Overview of effective electron mass and lattice parameter a in crystals of space group P-43m

For 9 crystals of space group P-43m, the effective electron mass and lattice parameter a were calculated with PBE+D3(BJ) in CP2K. The results are given below.

```
crystal   electron mass (mₑ)   a (Å)
Li7AgO4                 0.54  4.7960
KLi7O4                  0.58  4.9051
Al4AsP3                 0.29  5.5079
Al4SbP3                 0.23  5.6199
Al4As3P                 0.37  5.6221
Sr4H7F                  0.56  5.8176
Al4Sb3P                 0.20  5.9836
Zn4Te3Se                0.09  6.0046
Al4Sb3As                0.17  6.0396
```

At 0.58 mₑ, the effective electron mass of KLi7O4 is the largest in the set. The effective electron mass of Zn4Te3Se, 0.09 mₑ, is the smallest. In general, a larger lattice parameter a goes with a smaller effective electron mass in this table. One exception is Sr4H7F compared with Al4AsP3. Its lattice parameter a of 5.8176 Å exceeds the 5.5079 Å of Al4AsP3, while its effective electron mass of 0.56 mₑ is larger than the 0.29 mₑ of Al4AsP3. Averaged over the 3 crystals that contain antimony, the effective electron mass is 0.20 mₑ. For the rest of the table the mean is 0.41 mₑ.